For 19 crystals of two elements, the Fermi velocity and density of states near the Fermi level were calculated with LDA using Elk, and the results are collected below. The mean atomic mass is taken from the formulas. It is not an output of the calculations.

```
crystal	structure	mean Fermi velocity (×10⁵ m/s)	mean atomic mass (u)	DOS within 0.2 eV of the Fermi level (states/eV per atom)
CeTe	CsCl type	0.999	134	4.1
CeTe	rock salt	1.014	134	3.8
ZrCu	CsCl type	3.140	77	1.3
MnTe	NiAs type	2.421	91	1.2
NiO	zinc blende	3.039	37	1.1
MnBi	NiAs type	3.696	132	0.7
LaTe	rock salt	6.394	133	0.7
LaSe	rock salt	6.763	109	0.6
MoP	I4_1md	4.047	63	0.6
LaS	rock salt	7.116	85	0.6
WP	I4_1md	4.771	107	0.5
BeAl	WC type	11.292	18	0.4
NbC	rock salt	8.310	52	0.4
BeAl	CsCl type	13.631	18	0.3
NbSi2	I4/mmm	6.633	50	0.3
TaC	rock salt	9.668	96	0.3
NbGe2	I4/mmm	6.936	79	0.3
BeAl	R-3m	12.751	18	0.3
ZrC	rock salt	5.629	52	0.2
```

Across the table, a higher density of states near the Fermi level generally occurs with a lower Fermi velocity. BeAl (WC type) runs against this trend: its density of states near the Fermi level is higher than that of ZrC (0.4 states/eV per atom against 0.2 states/eV per atom), yet its Fermi velocity is higher (11.292 ×10⁵ m/s against 5.629 ×10⁵ m/s). A mean Fermi velocity of 12.558 ×10⁵ m/s holds for the 3 crystals that contain beryllium, compared with 5.036 ×10⁵ m/s for the remaining ones. In the series LaS 7.116 ×10⁵ m/s, LaSe 6.763 ×10⁵ m/s, LaTe 6.394 ×10⁵ m/s, one element moves down its group, and the Fermi velocity decreases with every step.